Point defects in crystals that contain oxygen and their maximum gap near the Fermi level and maximum shift of a host atom

Calculations with VASP 6.6.1 at the r2SCAN level furnish the maximum gap near the Fermi level and maximum shift of a host atom of the 12 point defects in crystals that contain oxygen collected in the following table.

```
crystal    crystal structure                                               defect  max. gap near the Fermi level (eV)  max. shift of a host atom (Å)
Ta3NbO10                  Pm           O vacancy (site 7 of 10), cell of 27 atoms                                 2.8                            1.0
ZrHfO4                 P-4m2                    Hf interstitial, cell of 25 atoms                                 2.5                            2.5
HfSn3O8                 Pmmm            O vacancy (site 2 of 4), cell of 23 atoms                                 1.3                            0.1
SiGeO4                C222_1            O vacancy (site 1 of 2), cell of 23 atoms                                 5.2                            0.5
MgSiO3                   R3c                         Mg vacancy, cell of 39 atoms                                 6.0                            0.2
ZnSb2O4             P4_2/mbc  O vacancy (next to 1 Sb and 2 Zn), cell of 27 atoms                                 1.3                            0.3
Si2GeSnO8                 Pm    Ge-on-Si antisite (site 2 of 2), cell of 48 atoms                                 3.1                            0.1
SrWO4                 I4_1/a                          W vacancy, cell of 23 atoms                                 2.0                            0.6
La2Sn2O7               Fd-3m           O vacancy (next to 4 La), cell of 43 atoms                                 3.2                            0.0
PbSb2O6                P-31m                          O vacancy, cell of 26 atoms                                 1.8                            0.3
ZnAl2O4               spinel                  Al-on-Zn antisite, cell of 28 atoms                                 4.7                            0.1
AlGa2InO6                 R3                  Ga-on-In antisite, cell of 40 atoms                                 3.3                            0.2
```

Those crystals that contain silicon, 3 in number, average 4.8 eV in maximum gap near the Fermi level, whereas the rest average 2.5 eV. The maximum shift of a host atom does not appear to follow the maximum gap near the Fermi level in any consistent way here.